Take 6 crystals with the Heusler structure. Their elastic constant C12 and lattice parameter a, as listed below, were obtained from CHGNet 0.3.0 calculations in the chgnet package.

| crystal | C12 (GPa) | a (Å) |
|---|---|---|
| LiGa2Pd | 72.69 | 6.2060 |
| LiGa2Pt | 101.04 | 6.1743 |
| LiGa2Ru | 85.25 | 6.1188 |
| LiGa2Ni | 84.23 | 5.9286 |
| MnGaNi2 | 135.11 | 5.7888 |
| MnGaCo2 | 168.92 | 5.7207 |

Now compare the lattice parameter a with the elastic constant C12. Crystals whose lattice parameter a is larger mostly have a lower elastic constant C12. This is a tendency, not a strict rule. LiGa2Pt and LiGa2Ni break the pattern. The lattice parameter a of LiGa2Pt is larger: 6.1743 Å against 5.9286 Å. But its elastic constant C12 is higher: 101.04 GPa against 84.23 GPa. Take this series: LiGa2Ni 84.23 GPa, LiGa2Pd 72.69 GPa, LiGa2Pt 101.04 GPa. One element steps down its group. The elastic constant C12 goes up at some steps and down at others.